### Computed mean nearest-neighbour distance and minimum direct gap of crystals of three elements

Using VASP and HSE06, we determined the mean nearest-neighbour distance and minimum direct gap of 17 crystals of three elements. The table summarizes these results.

```
crystal                    mean nearest-neighbour distance (Å)  minimum direct gap (eV)
SrSnO3 (R-3c)                                           2.1475                     3.70
CdSnO3 (R-3)                                            2.0860                     2.88
Ta3NbO10 (Cm)                                           1.9247                     3.36
NbTlF8 (Amm2)                                           1.9864                     4.29
Pb2Bi2O7 (Fd-3m)                                        2.2074                     3.21
NaAsSe2 (R3m)                                           2.7775                     1.79
ScAl3N4 (P3m1)                                          1.9104                     4.34
MgCd2Te3 (P3m1)                                         2.8184                     1.91
Sc3InN4 (Cmmm)                                          2.2441                     1.85
AlBiO3 (Cm)                                             1.9035                     3.85
Mg3SbN (Pm-3m)                                          2.3483                     1.54
CaCu2O2 (I4_1/amd)                                      1.9359                     2.85
CaZrO3 (I4/mcm)                                         2.1547                     5.43
HfPdSn (half-Heusler)                                   2.7290                     1.78
InAgSe2 (I-42d)                                         2.6208                     0.98
LaLuS3 (Pnma)                                           2.6908                     3.49
BaSnO3 (cubic perovskite)                               2.2332                     3.03
```

Among these crystals, the mean nearest-neighbour distance was largest for MgCd2Te3, with 2.8184 Å, and smallest for AlBiO3, with 1.9035 Å. Crystals with a larger minimum direct gap mostly showed a smaller mean nearest-neighbour distance.

The tendency did not hold for CaZrO3 compared with Ta3NbO10: with a larger minimum direct gap (5.43 eV against 3.36 eV), CaZrO3 had a larger mean nearest-neighbour distance, 2.1547 Å against 1.9247 Å. The trend was likewise not followed by LaLuS3 relative to CaCu2O2. The minimum direct gap was 3.49 eV for LaLuS3 and 2.85 eV for CaCu2O2, while the mean nearest-neighbour distance was 2.6908 Å for LaLuS3 and 1.9359 Å for CaCu2O2, so a larger minimum direct gap was paired with a mean nearest-neighbour distance that was larger.